The table below lists density, volume per atom and band gap for 10 crystals of space group Cmc2_1, all calculated with PBEsol in VASP.

```
crystal      density (g/cm³)  volume per atom (Å³)  band gap (eV)
Si2SnC3                 4.90                11.917          2.380
Li2La2Si2Sn             5.02                22.048          0.000
Li2La2GaSi2             4.71                21.030          0.000
Ga3AsN2                 6.03                14.323          1.294
Cd2HgS3                 5.76                25.045          0.536
Al3As2N                 3.85                17.595          1.454
ScIn2N3                 5.83                15.038          1.534
Ti2SeN2                 3.70                18.204          0.842
Ga3P2N                  4.74                16.658          1.521
Ag5BiS4                 7.23                20.132          0.467
```

The band gap and the volume per atom tend to move in opposite directions: where the band gap is larger, the volume per atom is mostly smaller. Look at Cd2HgS3 and Li2La2GaSi2 to see that the rule is not strict: Cd2HgS3 has a larger band gap (0.536 eV against 0.000 eV), but a larger volume per atom (25.045 Å³ against 21.030 Å³). Ga3AsN2 and Ga3P2N form one more exception. Although Ga3P2N has the larger band gap (1.521 eV, compared with 1.294 eV for Ga3AsN2), the volume per atom of Ga3P2N is larger, at 16.658 Å³ against 14.323 Å³.